Results for sulfur vacancies: defect formation energy and maximum gap near the Fermi level

Listed below are 14 sulfur vacancies together with their defect formation energy and maximum gap near the Fermi level. These values were obtained from PBEsol calculations in the unnamed code.

| crystal | crystal structure | defect | defect formation energy (eV) | max. gap near the Fermi level (eV) |
|---|---|---|---|---|
| SiS2 | I-42d | S vacancy, cell of 23 atoms | 1.2 | 2.67 |
| MgS | P6_3mc | S vacancy (site 2 of 4), cell of 47 atoms | 1.4 | 1.98 |
| ZnS | R3m | S vacancy (site 5 of 5), cell of 29 atoms | 2.1 | 2.05 |
| Cd3Se2S | Cm | S vacancy (site 1 of 2), cell of 35 atoms | 2.8 | 1.23 |
| Cd5HgS6 | P3m1 | S vacancy (site 1 of 6), cell of 35 atoms | 2.8 | 0.78 |
| Mg3Cd3Te2S4 | Pm | S vacancy (next to 3 Cd and 1 Mg), cell of 23 atoms | 2.8 | 0.70 |
| Cd4PbS5 | C2/m | S vacancy (next to 6 Cd), cell of 29 atoms | 2.9 | 0.47 |
| CuIrGeS4 | Imma | S vacancy (next to 1 Cu, 1 Ge and 2 Ir), cell of 27 atoms | 3.2 | 0.51 |
| ZnCd5S6 | P3m1 | S vacancy (site 4 of 6), cell of 47 atoms | 3.2 | 0.94 |
| Zn7Te4S3 | Imm2 | S vacancy (site 2 of 2), cell of 27 atoms | 3.4 | 0.76 |
| Al2S3 | R-3c | S vacancy, cell of 39 atoms | 3.9 | 1.90 |
| MgZnCd2S4 | P3m1 | S vacancy (next to 1 Mg and 3 Zn), cell of 31 atoms | 3.9 | 1.13 |
| CaLa2S4 | I-42d | S vacancy, cell of 27 atoms | 4.1 | 1.64 |
| Li2S | antifluorite | S vacancy, cell of 47 atoms | 4.7 | 1.87 |

From these data, no systematic connection between defect formation energy and maximum gap near the Fermi level can be identified. The highest defect formation energy in the table belongs to the S vacancy in Li2S (4.7 eV). The lowest belongs to the S vacancy in SiS2 (1.2 eV).